### Table of volume per atom, transverse speed of sound and band gap for crystals of space group R-3m that contain lead

For 7 crystals of space group R-3m that contain lead, the volume per atom, transverse speed of sound and band gap were calculated at the PBEsol level using the unnamed plane-wave code. The results are collected in the following table. Note on the columns: the mean atomic mass is obtained from the formula, not from the calculations.

```
crystal     mean atomic mass (u)  volume per atom (Å³)  transverse speed of sound (km/s)  band gap (eV)
Si5PbN8                     32.8                  9.40                             5.698            1.0
Pb2SeS                     131.4                 27.03                             1.973            0.2
SnPb6Se7                   136.8                 28.09                             1.944            0.0
Ca3La3CdPb                 107.1                 31.27                             1.821            0.0
Ca3La3Pb2                  118.9                 31.35                             1.974            0.0
GePb4Te5                   153.9                 31.80                             1.929            0.5
K4PbP2                      60.8                 37.00                             1.676            0.0
```

The highest transverse speed of sound in the table belongs to Si5PbN8, with 5.698 km/s. The lowest belongs to K4PbP2, with 1.676 km/s. Crystals with a higher transverse speed of sound tend to have a smaller volume per atom. The trend does not hold for every pair. Ca3La3Pb2 has the higher transverse speed of sound (1.974 km/s against 1.944 km/s), yet its volume per atom is larger than that of SnPb6Se7 (31.35 Å³ against 28.09 Å³).

The band gaps from PBEsol are usually below the measured ones.